# Calculated maximum atomic spin moment and gap between filled and empty levels of point defects in crystals that contain chlorine

The following table contains calculated maximum atomic spin moment and gap between filled and empty levels for 12 point defects in crystals that contain chlorine. The calculations were done with PBEsol in the unnamed code.

| crystal | crystal structure | defect | max. spin moment of an atom (μB) | gap between filled and empty levels (eV) |
|---|---|---|---|---|
| InCl | Cmcm | H interstitial, cell of 25 atoms | 0.13 | 0.000 |
| Na2MnCl4 | Pbam | Cu interstitial, cell of 29 atoms | 4.17 | 0.000 |
| Na6MnCl8 | Fm-3m | Na vacancy, cell of 29 atoms | 3.86 | 0.000 |
| Cs6Cl4O | R-3c | Te-doped, cell of 44 atoms | 0.23 | 0.000 |
| Cd2H2BrClO2 | P3m1 | 11.1% S | 0.40 | 0.000 |
| Rb2SnCl6 | Fm-3m | Bi-doped, cell of 36 atoms | 0.13 | 0.064 |
| SrBiClO2 | Cmcm | 16.7% Se | 0.40 | 0.111 |
| K3I2Cl | C2/m | Cl vacancy, +2.4% biaxial strain in the (11-20) plane, cell of 23 atoms | 0.02 | 0.114 |
| BaSrIClF2 | Pm | 12.5% Te | 0.52 | 0.413 |
| K2PtCl4 | P4/mmm | Sb-doped, cell of 28 atoms | 0.27 | 0.641 |
| CrClO | – | Sn-doped, sheet, cell of 24 atoms | 2.34 | 0.643 |
| MnH4Cl2O2 | C2/m | Cr-doped, cell of 36 atoms | 4.03 | 0.812 |

The gap between filled and empty levels and the maximum atomic spin moment do not appear to be related in any clear way here. The mean maximum atomic spin moment is 4.02 μB among the 3 crystals that contain manganese and 0.49 μB among the others. The gap between filled and empty levels of Sb-doped K2PtCl4 (0.641 eV) is close to that of Sn-doped CrClO (0.643 eV), whereas the maximum atomic spin moment is 0.27 μB for Sb-doped K2PtCl4 and 2.34 μB for Sn-doped CrClO.